We calculate the mean nearest-neighbour distance and density of 8 crystals that contain sulfur with r2SCAN, using the unnamed code, and collect the values in the table below. Some of the crystals here exist only on paper, and calculations like these do not tell which of them can be made.

| crystal | structure | mean nearest-neighbour distance (Å) | density (g/cm³) |
|---|---|---|---|
| Sn3PbSeS3 | Pm-3m | 2.95 | 5.95 |
| Zn4TeSe2S | Pmm2 | 2.42 | 5.17 |
| GeSnSeS | R3m | 2.67 | 5.06 |
| LuNbS4 | I4_1/a | 2.38 | 4.96 |
| BaTiS3 | cubic perovskite | 2.61 | 4.17 |
| Ti4TeSe2S5 | Cm | 2.45 | 4.08 |
| CoSO4 | Cmcm | 1.57 | 3.87 |
| VS2 | rutile | 2.29 | 3.67 |

VS2 marks the lower end of the density values with 3.67 g/cm³, and Sn3PbSeS3 the upper end with 5.95 g/cm³. A higher density tends to go with a larger mean nearest-neighbour distance in this table. Zn4TeSe2S departs from this tendency: its density is higher than that of BaTiS3 (5.17 g/cm³ against 4.17 g/cm³), yet its mean nearest-neighbour distance is smaller (2.42 Å against 2.61 Å). The 4 crystals that contain selenium have a mean density of 5.06 g/cm³, the others a mean of 4.17 g/cm³.